Listed: elastic constant C11, bulk modulus and formation energy of 13 crystals of space group P4/mmm that contain germanium. All values were calculated with MACE-MPA-0 in MACE.

\begin{tabular}{lrrr}
\hline
crystal & C11 (GPa) & bulk modulus (GPa) & formation energy (eV/atom) \\
\hline
Hf2Co4SiGe & 262 & 185 & -0.375 \\
ZnCr6GeC2 & 337 & 180 & 0.030 \\
Ti2GeSnO6 & 279 & 169 & -2.207 \\
TaWGe4 & 269 & 168 & -0.063 \\
NbWGe4 & 260 & 159 & -0.117 \\
HfCo2Ge & 166 & 146 & -0.280 \\
VWGe4 & 251 & 135 & -0.041 \\
ZrTaGe2 & 220 & 134 & -0.367 \\
TiVGe2 & 190 & 128 & -0.208 \\
Mn6SiGeC2 & 233 & 110 & -0.167 \\
LaMn2Ge2C & 226 & 101 & -0.415 \\
GeSnS2 & 99 & 67 & -0.272 \\
MnGe3TeSe3 & 140 & 61 & -0.202 \\
\hline
\end{tabular}

Formation energy: maximum for ZnCr6GeC2 (0.030 eV/atom), minimum for Ti2GeSnO6 (-2.207 eV/atom). No clear relation between the elastic constant C11 and the formation energy is seen in this table. The formation energy is not monotonic down the group in VWGe4 -0.041 eV/atom, NbWGe4 -0.117 eV/atom, TaWGe4 -0.063 eV/atom.